Computed volume per atom, Fermi velocity and density of states near the Fermi level of crystals that contain arsenic

CP2K was used to compute the volume per atom, Fermi velocity and density of states near the Fermi level of 6 crystals that contain arsenic with LDA. The table collects the results. One column needs no calculation. The mean atomic mass comes straight from the formula.

```json
[
  {"crystal": "MgSiAs2", "structure": "P3m1", "mean atomic mass (u)": 50.56, "volume per atom (Å³)": 23.474, "mean Fermi velocity (×10⁵ m/s)": 3.027, "DOS within 0.2 eV of the Fermi level (states/eV per atom)": 0.247},
  {"crystal": "CoNiAsI", "structure": "P3m1", "mean atomic mass (u)": 79.86, "volume per atom (Å³)": 19.331, "mean Fermi velocity (×10⁵ m/s)": 3.102, "DOS within 0.2 eV of the Fermi level (states/eV per atom)": 0.862},
  {"crystal": "MnAs", "structure": "NiAs type", "mean atomic mass (u)": 64.93, "volume per atom (Å³)": 14.563, "mean Fermi velocity (×10⁵ m/s)": 3.502, "DOS within 0.2 eV of the Fermi level (states/eV per atom)": 0.668},
  {"crystal": "VAs", "structure": "NiAs type", "mean atomic mass (u)": 62.93, "volume per atom (Å³)": 14.304, "mean Fermi velocity (×10⁵ m/s)": 2.221, "DOS within 0.2 eV of the Fermi level (states/eV per atom)": 0.660},
  {"crystal": "Co2AsP", "structure": "P-6m2", "mean atomic mass (u)": 55.94, "volume per atom (Å³)": 12.153, "mean Fermi velocity (×10⁵ m/s)": 4.898, "DOS within 0.2 eV of the Fermi level (states/eV per atom)": 0.583},
  {"crystal": "B2AsN", "structure": "Cm", "mean atomic mass (u)": 27.64, "volume per atom (Å³)": 10.387, "mean Fermi velocity (×10⁵ m/s)": 5.251, "DOS within 0.2 eV of the Fermi level (states/eV per atom)": 0.179}
]
```

In most cases, the crystal with the larger volume per atom has the lower Fermi velocity. The tendency does not hold for CoNiAsI and VAs. With 19.331 Å³ against 14.304 Å³, CoNiAsI has the larger volume per atom, but with 3.102 ×10⁵ m/s against 2.221 ×10⁵ m/s, its Fermi velocity is higher. MnAs and VAs have nearly the same volume per atom, 14.563 Å³ and 14.304 Å³. Their Fermi velocity differs clearly, though: 3.502 ×10⁵ m/s against 2.221 ×10⁵ m/s.